Substitution energy, change in volume per atom and distance to the site's neighbours of indium-doped crystals

The table lists substitution energy, change in volume per atom and distance to the site's neighbours for 8 indium-doped crystals, calculated with SevenNet-l3i5 in SevenNet.

| crystal | crystal structure | defect | substitution energy (eV) | change in volume (%) | mean distance to neighbours (Å) |
|---|---|---|---|---|---|
| Ga3SbAs2 | I-4m2 | In-doped, cell of 30 atoms | 0.1 | 1.480 | 2.6719 |
| Al3GaAs3P | R3m | In-doped, cell of 32 atoms | 0.3 | 1.738 | 2.5803 |
| Ag2GeS3 | Cmc2_1 | In-doped, cell of 36 atoms | -0.1 | 1.307 | 2.4994 |
| ZnGeO3 | Pnma | In-doped, cell of 40 atoms | 0.2 | 2.044 | 2.1615 |
| Ge2Sn | P3m1 | In-doped, cell of 24 atoms | 0.2 | 0.039 | 2.6517 |
| PbS | rock salt | In-doped, cell of 32 atoms | 0.4 | -1.146 | 2.8493 |
| Ga3Sb2As | Imm2 | In-doped, cell of 30 atoms | 0.0 | 1.556 | 2.7605 |
| ZnCdTe2 | R3m | In-doped, cell of 28 atoms | 0.2 | 1.631 | 2.8944 |

The substitution energy ranges from -0.1 eV for In-doped Ag2GeS3 to 0.4 eV for In-doped PbS. No clear link between distance to the site's neighbours and substitution energy appears in these data.

The defects are neutral, and their energies refer to atoms exchanged with the pure elements.